The table below lists the maximum shift of a host atom and outward shift of the neighbours of 7 point defects in crystals that contain germanium, all calculated with PBE in GPAW 26.7.0.

| crystal | crystal structure | defect | max. shift of a host atom (Å) | mean outward shift of neighbours (Å) |
|---|---|---|---|---|
| SiGe7 | Amm2 | Ge-on-Si antisite, cell of 32 atoms | 0.05 | 0.044 |
| CaBe2Ge2 | P4/nmm | Be-on-Ge antisite (4-fold site), cell of 30 atoms | 0.18 | -0.060 |
| Si5GeC4 | Cm | C vacancy (site 3 of 4), cell of 29 atoms | 0.58 | -0.144 |
| SiGe2 | C2/m | Ge vacancy (site 2 of 4), cell of 23 atoms | 0.30 | -0.146 |
| GeP | – | P vacancy (site 3 of 3), sheet, cell of 35 atoms | 0.30 | -0.153 |
| SiGe | R3m | Ge vacancy (next to 1 Ge and 3 Si), cell of 31 atoms | 0.56 | -0.199 |
| GeSn7 | P-43m | Sn vacancy (next to 4 Sn), cell of 31 atoms | 0.59 | -0.559 |

Of all the entries, the Ge-on-Si antisite in SiGe7 shows the smallest maximum shift of a host atom and the Sn vacancy in GeSn7 the largest, with values of 0.05 Å and 0.59 Å respectively. A larger outward shift of the neighbours usually goes together with a smaller maximum shift of a host atom in this table. The comparison of the C vacancy in Si5GeC4 with the P vacancy in GeP runs against this pattern. Although the C vacancy in Si5GeC4 has a larger outward shift of the neighbours (-0.144 Å versus -0.153 Å), its maximum shift of a host atom of 0.58 Å is larger than that of the P vacancy in GeP (0.30 Å). Little separates the C vacancy in Si5GeC4 and the Ge vacancy in SiGe2 in outward shift of the neighbours (-0.144 Å and -0.146 Å), but their maximum shift of a host atom clearly differs, at 0.58 Å and 0.30 Å respectively.